**Table of longitudinal speed of sound and minimum optical phonon frequency for crystals of space group P-6m2**

The table below lists longitudinal speed of sound and minimum optical phonon frequency for 10 crystals of space group P-6m2, all calculated with PET-OMat-S in UPET 0.3.1.

| crystal | longitudinal speed of sound (km/s) | min. optical phonon at Γ (cm⁻¹) |
|---|---|---|
| BaSc2Zr | 3.401 | 23.03 |
| Ni3Pd | 5.311 | 73.23 |
| Mg2ScSe3F | 5.263 | 80.90 |
| NiPtRu2 | 5.347 | 95.80 |
| BaScSiH | 4.533 | 97.06 |
| Li6SeC | 5.385 | 105.62 |
| Li6CS | 6.301 | 119.59 |
| ZrWC2 | 6.445 | 138.01 |
| Ti3SeS2 | 7.032 | 150.17 |
| Co2GeP | 5.904 | 164.69 |

The longitudinal speed of sound and the minimum optical phonon frequency mostly rise together in this table. Ni3Pd runs against this tendency: its longitudinal speed of sound of 5.311 km/s is higher than that of BaScSiH (4.533 km/s), yet its minimum optical phonon frequency, 73.23 cm⁻¹, is lower than the 97.06 cm⁻¹ of BaScSiH.